Calculated volume per atom and density of crystals of space group R-3c

The table below collects the calculated volume per atom and density of 13 crystals of space group R-3c, obtained with PBE in VASP. As for the mean atomic mass, it follows from the formula and involves no calculation.

| crystal | volume per atom (Å³) | mean atomic mass (u) | density (g/cm³) |
|---|---|---|---|
| CuOsB3 | 9.9 | 57 | 9.63 |
| Sc3Si2 | 23.8 | 38 | 2.67 |
| Ir2C3 | 11.2 | 84 | 12.50 |
| Cd3Cl2 | 30.1 | 82 | 4.50 |
| Rh | 14.5 | 103 | 11.75 |
| Be2S3 | 14.1 | 23 | 2.69 |
| Bi2Br3 | 34.1 | 132 | 6.41 |
| Sr | 55.6 | 88 | 2.62 |
| SiS3 | 17.3 | 31 | 2.98 |
| Ga2As3 | 23.1 | 73 | 5.23 |
| Al4Co | 15.5 | 33 | 3.58 |
| TaAlO3 | 11.8 | 51 | 7.23 |
| Na3I2 | 43.1 | 65 | 2.49 |

Between Na3I2 and Ir2C3 lies the full spread in density, from 2.49 g/cm³ to 12.50 g/cm³. Broadly, the volume per atom and the density move in opposite directions, with some exceptions. One exception is Bi2Br3: its volume per atom is larger than that of Be2S3 (34.1 Å³ against 14.1 Å³), yet its density, 6.41 g/cm³, is higher than that of Be2S3, 2.69 g/cm³. Density is mean atomic mass over volume per atom, so Bi2Br3, with heavier atoms on average (132 u against 23 u), is denser than Be2S3 even though each of its atoms occupies more space.